Computed density, maximum zone-centre phonon frequency without LO shift and minimum optical phonon frequency for crystals of space group Fm-3m

We calculated the density, maximum zone-centre phonon frequency without LO shift and minimum optical phonon frequency of 13 crystals of space group Fm-3m with PBE in GPAW 26.7.0. The table collects the results.

```
crystal     density (g/cm³)  max. phonon at Γ, no LO shift (cm⁻¹)  min. optical phonon at Γ (cm⁻¹)
TaFePb2O6              9.40                                   795                          -132.74
ScTaPb2Se6             6.83                                   273                          -116.80
TiTl2AgF6              6.06                                   477                           -54.77
FeCu2H6                5.46                                  1893                          -580.05
Cs2TaNbS6              5.06                                   433                          -144.64
Cs2NaInF6              4.62                                   448                            67.73
Cs2NaYF6               4.22                                   447                            62.53
K2CuBiBr6              4.08                                   170                           -38.56
Rb2NaFeF6              3.76                                   491                            71.89
Cs2LiLuCl6             3.75                                   270                            46.18
Ca3In                  2.98                                   180                            80.09
K3Ba                   1.48                                    79                            55.62
CsK3                   1.25                                    63                            45.21
```

The density ranges from 1.25 g/cm³ for CsK3 to 9.40 g/cm³ for TaFePb2O6. The crystals with a higher maximum zone-centre phonon frequency without LO shift mostly also have a higher density.

Compared with ScTaPb2Se6, Rb2NaFeF6 has the higher maximum zone-centre phonon frequency without LO shift (491 cm⁻¹ against 273 cm⁻¹), yet its density is lower, at 3.76 g/cm³ against 6.83 g/cm³. Averaged over the 3 crystals that contain tantalum, the density is 7.10 g/cm³. The remaining crystals average 3.77 g/cm³.

In the table, imaginary frequencies appear with a negative sign. Such a mode means that the structure is not stable as given.